Using LDA as implemented in SIESTA, we computed the electron affinity, mean nearest-neighbour distance, minimum direct gap and ionisation energy of 9 sheets that contain indium. The table below summarizes these values.

```
crystal	form	electron affinity (eV)	mean nearest-neighbour distance (Å)	minimum direct gap (eV)	ionisation energy (eV)
GaIn2Se3	2 layers	4.493	2.5104	1.23	5.65
InS	2 layers	4.659	2.5154	1.47	6.08
In2S3	single layer	5.996	2.5644	1.11	6.90
InSe	single layer	4.399	2.6363	1.82	6.14
In4Te2SeS	2 layers	4.555	2.6502	1.01	5.48
InTe	turned 180°, Te over In	4.156	2.7844	1.13	5.09
In2Te5	single layer	4.017	2.8072	1.29	5.10
BaIn2Te4	single layer	5.245	3.0283	0.76	5.79
InI	single layer	2.859	3.1612	1.97	4.83
```

There is a broad tendency for the minimum direct gap to be smaller in crystals whose electron affinity is larger. The trend does not hold for InS and InTe. Although the electron affinity of InS, 4.659 eV, is larger than that of InTe, 4.156 eV, its minimum direct gap is larger, at 1.47 eV against 1.13 eV. Another case that runs against the trend involves InSe and In2Te5. Although the electron affinity of InSe is larger (4.399 eV versus 4.017 eV), its minimum direct gap (1.82 eV) is larger than that of In2Te5 (1.29 eV). The mean minimum direct gap is 1.05 eV among the 4 crystals that contain tellurium and 1.52 eV among the rest. Of all the entries, InI reaches the largest minimum direct gap, 1.97 eV, whereas BaIn2Te4 shows the smallest, 0.76 eV.